Here are 10 crystals of the Cu3Au type with their shear modulus, transverse speed of sound, minimum optical phonon frequency and lattice parameter a. Every value comes from an EAM calculation run in LAMMPS 22 Jul 2025.

| crystal | shear modulus (GPa) | transverse speed of sound (km/s) | min. optical phonon at Γ (cm⁻¹) | a (Å) |
|---|---|---|---|---|
| TaCo3 | 81.3 | 2.599 | 157.67 | 3.67 |
| CoCu3 | 55.8 | 2.503 | 178.79 | 3.60 |
| FeCo3 | 50.4 | 2.425 | 201.59 | 3.56 |
| Co3Au | 53.2 | 2.079 | 137.07 | 3.70 |
| Cu3Pt | 51.7 | 1.952 | 143.01 | 3.61 |
| AlAg3 | 30.5 | 1.881 | 107.38 | 4.07 |
| Ag3Pd | 36.6 | 1.832 | 117.09 | 4.03 |
| Cu3Pd | 31.6 | 1.802 | 140.04 | 3.70 |
| Au3Pd | 33.5 | 1.379 | 84.92 | 4.03 |
| AgAu3 | 32.2 | 1.366 | 84.39 | 4.07 |

Of all the crystals here, TaCo3 has the highest transverse speed of sound (2.599 km/s) and AgAu3 the lowest (1.366 km/s). Look down the table and a trend appears: crystals whose transverse speed of sound is higher usually have a minimum optical phonon frequency that is higher.

TaCo3 and FeCo3 go against this trend. TaCo3 has the higher transverse speed of sound (2.599 km/s against 2.425 km/s), yet its minimum optical phonon frequency is lower, at 157.67 cm⁻¹ against 201.59 cm⁻¹. Among the 4 crystals that contain cobalt, the mean transverse speed of sound is 2.401 km/s. The remaining crystals average 1.702 km/s.